Using VASP 6.6.1, the band gaps of the 8 crystals of space group Cc collected in this table were computed with HSE06. All crystal structures were relaxed beforehand with PBE. Mean atomic masses were obtained from the formulas and are not outputs of the calculations.

| crystal | band gap (eV) | mean atomic mass (u) |
|---|---|---|
| SiO2 | 7.3 | 20 |
| TiSiO4 | 5.6 | 23 |
| ZrSiN2O | 4.6 | 33 |
| SnSiO4 | 4.6 | 35 |
| CsGaTeS | 3.1 | 91 |
| GaAgSeS | 1.6 | 72 |
| BaSbCl | 0.9 | 98 |
| In5AsP3N | 0.0 | 76 |

Moving to entries with a larger band gap, one usually finds that the mean atomic mass is lower. One deviation concerns CsGaTeS and GaAgSeS, where the band gap is larger for CsGaTeS (3.1 eV, compared with 1.6 eV for GaAgSeS) but the mean atomic mass of CsGaTeS (91 u) is higher than that of GaAgSeS (72 u). Among these crystals, SiO2 has the largest band gap, 7.3 eV, and In5AsP3N the smallest band gap, 0.0 eV.